For 11 films with (11-20) faces, band gap, surface energy and mean nearest-neighbour distance were computed. The method was r2SCAN, and the program was VASP. The table shows the results.

| crystal | crystal structure | film | band gap (eV) | surface energy (J/m²) | mean nearest-neighbour distance (Å) |
|---|---|---|---|---|---|
| ZnCdHgTe3(11-20) | P3m1 | 4.5 Å | 2.1 | 0.18 | 2.672 |
| GaInTe2(11-20) | R-3m | 6.4 Å | 0.0 | 0.31 | 2.812 |
| CsLuS2(11-20) | R-3m | 4.0 Å | 3.4 | 0.38 | 2.820 |
| NaCu4S4(11-20) | P-3m1 | 7.5 Å | 0.0 | 0.51 | 2.248 |
| Ga4CdSb4S(11-20) | R3m | 6.4 Å | 0.6 | 0.54 | 2.561 |
| InAs(11-20) | wurtzite | 6.4 Å | 1.3 | 0.55 | 2.627 |
| AlGa4As5(11-20) | R3m | 4.0 Å | 2.0 | 0.59 | 2.389 |
| Al4GaSb2As3(11-20) | R3m | 6.2 Å | 0.4 | 0.72 | 2.488 |
| ZrTiN2(11-20) | P-6m2 | 4.6 Å | 0.0 | 2.58 | 2.020 |
| Zr2Ti2C3N(11-20) | R-3m | 6.3 Å | 0.0 | 3.03 | 2.061 |
| HfTaC2(11-20) | R-3m | 4.8 Å | 0.0 | 3.86 | 2.185 |

The mean nearest-neighbour distance is largest for CsLuS2(11-20) (2.820 Å) and smallest for ZrTiN2(11-20) (2.020 Å). A larger mean nearest-neighbour distance mostly goes with a lower surface energy.

CsLuS2(11-20) and ZnCdHgTe3(11-20) break the trend. The mean nearest-neighbour distance is larger for CsLuS2(11-20) (2.820 Å) than for ZnCdHgTe3(11-20) (2.672 Å). The surface energy is higher for CsLuS2(11-20) (0.38 J/m²) than for ZnCdHgTe3(11-20) (0.18 J/m²). InAs(11-20) and NaCu4S4(11-20) form a further exception. InAs(11-20) has the larger mean nearest-neighbour distance (2.627 Å, with 2.248 Å for NaCu4S4(11-20)). Its surface energy is nevertheless higher (0.55 J/m², with 0.51 J/m² for NaCu4S4(11-20)).